Ionisation energy and surface energy for a set of films that contain tungsten

The table below lists the ionisation energy and surface energy of 9 films that contain tungsten, all calculated with r2SCAN in the unnamed plane-wave code.

| crystal | crystal structure | film | ionisation energy (eV) | surface energy (J/m²) |
|---|---|---|---|---|
| MgWO4(010) | P2/c | 11.5 Å | 7.31 | 0.656 |
| CaWO4(101) | I4_1/a | 9.5 Å | 6.38 | 0.696 |
| WO3(100) | P4/ncc | 10.5 Å | 8.97 | 0.906 |
| CuWO4(010) | P2/c | 11.0 Å | 7.67 | 0.955 |
| SrW2O6(010) | C2/m | 8.8 Å | 6.14 | 1.003 |
| In2WO6(001) | P4_2/mnm | 14.5 Å | 5.00 | 1.395 |
| WSiO4(100) | Cmmm | 12.7 Å | 5.38 | 1.423 |
| RuWO4(001) | P-42_1m | 5.7 Å | 5.69 | 1.613 |
| AlWO4(110) | C2/m | 9.7 Å | 5.56 | 1.618 |

There is a tendency, rather than a strict rule, for a higher ionisation energy to accompany a lower surface energy. Compare WO3(100) with MgWO4(010). The ionisation energy is 8.97 eV for WO3(100) and 7.31 eV for MgWO4(010), so WO3(100) has the higher ionisation energy, but its surface energy is higher: 0.906 J/m² against 0.656 J/m². For the surface energy, the extremes are AlWO4(110) (1.618 J/m²) and MgWO4(010) (0.656 J/m²), the former being the highest and the latter the lowest.